# Point defects in crystals that contain aluminium with their calculated distance to the site's neighbours and change in volume per atom

This table gives calculated distance to the site's neighbours and change in volume per atom for 13 point defects in crystals that contain aluminium. The method is MACE-MPA-0+D3(BJ), and the calculations were done in MACE 0.3.16.

| crystal | crystal structure | defect | mean distance to neighbours (Å) | change in volume (%) |
|---|---|---|---|---|
| Al3Ga3Sb4As2 | Cm | Si-doped, cell of 24 atoms | 2.41 | −2.1 |
| YScAlN3 | P3m1 | O-doped, cell of 24 atoms | 2.31 | −0.8 |
| Sc2Al3In2N7 | R3m | 25% Si | 2.06 | −0.2 |
| AlGa2In3P6 | Cm | Zn-doped, cell of 36 atoms | 2.42 | −0.2 |
| AlN | wurtzite | 6.25% C | 1.90 | 0.6 |
| Al7As5P2 | R3m | Mg-doped, cell of 56 atoms | 2.55 | 0.8 |
| AlGa5AsP5 | Pm | Sn-doped, cell of 24 atoms | 2.52 | 1.7 |
| MgAl2O4 | R3m | 12.5% Ge | 1.98 | 1.9 |
| AlAgS2 | P3m1 | Sn-doped, cell of 36 atoms | 2.56 | 2.2 |
| Al3InO6 | R3 | Sn-doped, cell of 40 atoms | 2.06 | 3.1 |
| Sr3Al2O6 | I4/mmm | P-doped, cell of 44 atoms | 2.23 | 4.0 |
| Al2O3 | Pbcn | Ce-doped, cell of 40 atoms | 2.25 | 5.0 |
| Al2PN | R3m | S-doped, cell of 28 atoms | 2.41 | 5.0 |

The distance to the site's neighbours is largest for Sn-doped AlAgS2, at 2.56 Å, and smallest for AlN with 6.25% C, at 1.90 Å. The distance to the site's neighbours and the change in volume per atom show no clear relation in this table.

Compare Zn-doped AlGa2In3P6 and S-doped Al2PN. Their distances to the site's neighbours nearly match at 2.42 Å and 2.41 Å, while their changes in volume per atom are −0.2 % and 5.0 %. The 4 crystals that contain phosphorus have a mean distance to the site's neighbours of 2.48 Å. For the others, the mean is 2.20 Å.